For 12 films with (100) faces that contain indium we have calculated the mean nearest-neighbour distance and surface energy with PET-MAD-S 1.6, using UPET, and the results are collected in the following table.

| crystal | crystal structure | film | mean nearest-neighbour distance (Å) | surface energy (J/m²) |
|---|---|---|---|---|
| Sc3In2N5(100) | C2/m | 18.6 Å | 2.1722 | 3.1 |
| GaInN2(100) | Pmn2_1 | 5.0 Å | 1.9323 | 1.6 |
| InBAsP(100) | Pmn2_1 | 5.5 Å | 2.1093 | 0.8 |
| In3AsP2(100) | I4/mmm | 5.9 Å | 2.7264 | 0.7 |
| Al2InAs3(100) | I-4m2 | 8.2 Å | 2.4732 | 0.7 |
| MgAl2InSi2(100) | Pmn2_1 | 4.0 Å | 2.5263 | 0.7 |
| BaIn4(100) | I4/mmm | 4.9 Å | 3.1054 | 0.6 |
| In4CuAg(100) | I422 | 6.8 Å | 2.7118 | 0.6 |
| In3As2N(100) | I-4m2 | 4.1 Å | 2.3413 | 0.5 |
| InSb(100) | I-4m2 | 8.7 Å | 2.9711 | 0.4 |
| In(100) | I4/mmm | 8.4 Å | 3.2440 | 0.4 |
| InCl(100) | Cmcm | 4.3 Å | 2.8434 | 0.1 |

The largest mean nearest-neighbour distance in the table belongs to In(100) (3.2440 Å), the smallest to GaInN2(100) (1.9323 Å). On the whole, the mean nearest-neighbour distance is smaller where the surface energy is higher. This is a tendency, not a strict law. The tendency does not hold for In3AsP2(100) and In3As2N(100). Here the crystal with the higher surface energy, In3AsP2(100) (0.7 J/m² against 0.5 J/m²), has the larger mean nearest-neighbour distance: 2.7264 Å against 2.3413 Å.